## Data set on crystals with the cubic perovskite structure, with elastic constant C12, transverse speed of sound and volume per atom

The values below were calculated, not measured. They cover elastic constant C12, transverse speed of sound and volume per atom for 14 crystals with the cubic perovskite structure and were obtained with PET-OMAD-S in UPET 0.3.1.

```
crystal  C12 (GPa)  transverse speed of sound (km/s)  volume per atom (Å³)
CaNbO3       92.03                             3.619                 12.64
CaWO3       114.81                             2.300                 12.19
NaZnF3       49.55                             2.871                 12.74
BaWO3       128.34                             2.925                 13.08
CsCdF3       37.47                             2.137                 17.80
SrTaO3       85.13                             3.018                 12.97
RbPbI3        3.54                             1.187                 48.49
SrWO3       119.60                             2.663                 12.53
BaPbO3       53.01                             2.720                 15.85
SnPbO3       92.46                             2.966                 13.52
KZnF3        48.13                             3.002                 13.32
RbZnF3       53.04                             2.760                 13.86
RbSnI3        1.12                             1.227                 45.60
CaSnO3       79.30                             4.000                 12.99
```

- On the whole, a larger volume per atom went with a lower elastic constant C12 in this table.
- SnPbO3 and NaZnF3 did not fit the tendency. SnPbO3 had the larger volume per atom, 13.52 Å³ against 12.74 Å³, and still the higher elastic constant C12, 92.46 GPa against 49.55 GPa.
- In elastic constant C12, the table spanned 1.12 GPa (RbSnI3) to 128.34 GPa (BaWO3).
- Averaged over the 3 crystals that contain tungsten, the elastic constant C12 was 120.92 GPa. For the rest it was 54.07 GPa.